The following table holds calculated density of states near the Fermi level and surface energy for 8 films that contain zirconium. Quantum ESPRESSO 7.5 was used with PBEsol for all of them.

<table>
<tr><th>crystal</th><th>crystal structure</th><th>film</th><th>DOS within 0.2 eV of the Fermi level (states/eV per atom)</th><th>surface energy (J/m²)</th></tr>
<tr><td>Zr2InC(11-20)</td><td>P6_3/mmc</td><td>8.3 Å</td><td>0.80</td><td>2.188</td></tr>
<tr><td>Zr2CN(100)</td><td>P4/nmm</td><td>9.8 Å</td><td>0.39</td><td>3.271</td></tr>
<tr><td>ZrHfSi2(100)</td><td>Pmn2_1</td><td>5.6 Å</td><td>0.41</td><td>2.052</td></tr>
<tr><td>CsZrBr3(10-10)</td><td>P6_3/mmc</td><td>6.9 Å</td><td>0.50</td><td>0.102</td></tr>
<tr><td>ZrGe(100)</td><td>Pnma</td><td>14.0 Å</td><td>0.52</td><td>2.275</td></tr>
<tr><td>ZrAs(11-20)</td><td>P6_3/mmc</td><td>7.6 Å</td><td>0.58</td><td>1.595</td></tr>
<tr><td>Zr2Ag(001)</td><td>I4/mmm</td><td>11.9 Å</td><td>1.36</td><td>2.464</td></tr>
<tr><td>ZrTiSi2(100)</td><td>Pmn2_1</td><td>9.2 Å</td><td>0.54</td><td>2.085</td></tr>
</table>

The surface energy ranges from 0.102 J/m² for CsZrBr3(10-10) to 3.271 J/m² for Zr2CN(100). In this table the surface energy and the density of states near the Fermi level show no clear relation.